### Formation energy and volume per atom across a set of crystals of space group Pnnm

For 10 crystals of space group Pnnm we list here the formation energy and volume per atom, which were obtained from calculations with PBEsol, carried out in VASP.

```
crystal    formation energy (eV/atom)  volume per atom (Å³)
LaAuSe2                        -1.221                27.252
Pt2Si                          -0.490                14.895
CuPtGe2                        -0.255                15.977
ZnCl2                          -1.087                20.296
InSe                           -0.468                25.513
RuSe2                          -0.461                17.972
AlGaCu2O4                      -1.774                10.437
CoCuGe2                        -0.102                13.968
NiCuGe2                        -0.146                14.226
NiSb2                          -0.242                20.637
```

In this table the formation energy does not follow the volume per atom in any evident manner. A similar volume per atom does not imply a similar formation energy, as ZnCl2 and NiSb2 show: their volumes per atom of 20.296 Å³ and 20.637 Å³ nearly coincide, while their formation energies are -1.087 eV/atom and -0.242 eV/atom.